### Crystals of space group Pmm2 and their density of states near the Fermi level, maximum atomic spin moment and degree of spin polarisation near the Fermi level

The table lists the density of states near the Fermi level, maximum atomic spin moment and degree of spin polarisation near the Fermi level of 10 crystals of space group Pmm2, as calculated with LDA in SIESTA 5.4.2.

```
crystal     DOS within 0.2 eV of the Fermi level (states/eV per atom)  max. spin moment of an atom (μB)  degree of spin polarisation (%)
Mn2Fe3Co3                                                       1.208                              0.56                                9
InNi3Au3Sn                                                      0.816                              0.23                               16
FeNi                                                            1.068                              2.46                               28
Fe2NiPt                                                         0.904                              2.59                               31
InCo3Au3Sn                                                      0.845                              1.80                               53
Co3Pd                                                           0.800                              1.67                               62
Ni3Pd                                                           1.918                              0.68                               81
KTiSeO                                                          0.599                              0.91                               89
RbTiSeO                                                         0.594                              0.90                               89
MgCrPBr                                                         0.371                              3.59                              100
```

In most cases, the density of states near the Fermi level is lower where the degree of spin polarisation near the Fermi level is higher. The tendency is not followed by Ni3Pd and InNi3Au3Sn. Although the degree of spin polarisation near the Fermi level of Ni3Pd is higher (81 % against 16 %), its density of states near the Fermi level is higher than that of InNi3Au3Sn (1.918 states/eV per atom against 0.816 states/eV per atom). With 1.918 states/eV per atom, the density of states near the Fermi level of Ni3Pd is the highest in the table. That of MgCrPBr, 0.371 states/eV per atom, is the lowest. The mean density of states near the Fermi level is 1.176 states/eV per atom among the 4 crystals that contain nickel and 0.736 states/eV per atom among the others.